Computed ionisation energy, band gap and electron affinity of films with (010) faces that contain selenium

I ran HSE06@PBE calculations in GPAW 26.7.0 for 11 films with (010) faces that contain selenium, and the table collects the resulting ionisation energy, band gap and electron affinity. The atomic positions and cell shapes were taken from a prior PBEsol relaxation.

| crystal | crystal structure | film | ionisation energy (eV) | band gap (eV) | electron affinity (eV) |
|---|---|---|---|---|---|
| Ge4Sn2Te3Se3(010) | Cm | 18.8 Å | 4.56 | 0.574 | 3.984 |
| NaLiSb2Se4(010) | Cm | 14.3 Å | 4.93 | 0.576 | 4.355 |
| Ge4SnTe3Se2(010) | Cm | 8.2 Å | 4.82 | 0.987 | 3.829 |
| SnPb2TeSe2(010) | Imm2 | 6.2 Å | 4.32 | 1.228 | 3.094 |
| Ag2Se(010) | Cmcm | 15.5 Å | 5.82 | 1.618 | 4.201 |
| BaSeS(010) | Cc | 9.6 Å | 4.94 | 2.299 | 2.638 |
| Ga2SeS2(010) | Cc | 6.6 Å | 6.52 | 2.946 | 3.573 |
| MgCdSe2(010) | Pmn2_1 | 8.5 Å | 6.72 | 2.984 | 3.739 |
| NaLiY2Se4(010) | C2/m | 8.1 Å | 5.54 | 3.057 | 2.481 |
| Zn3SeS2(010) | Imm2 | 11.6 Å | 6.50 | 3.096 | 3.408 |
| ZnCd3Se4(010) | Cm | 4.2 Å | 6.52 | 3.115 | 3.409 |

At the top end of the ionisation energy column sits MgCdSe2(010) with 6.72 eV. At the bottom end sits SnPb2TeSe2(010) with 4.32 eV. Crystals with a higher ionisation energy tend to have a larger band gap as well, though this is a tendency rather than a strict rule. NaLiSb2Se4(010) and SnPb2TeSe2(010) are a case where the trend breaks. Although NaLiSb2Se4(010) has the higher ionisation energy, at 4.93 eV versus 4.32 eV, its band gap is smaller, at 0.576 eV versus 1.228 eV. With ionisation energies of 4.93 eV and 4.94 eV, NaLiSb2Se4(010) and BaSeS(010) are very close in ionisation energy. Their band gaps, 0.576 eV and 2.299 eV, are not.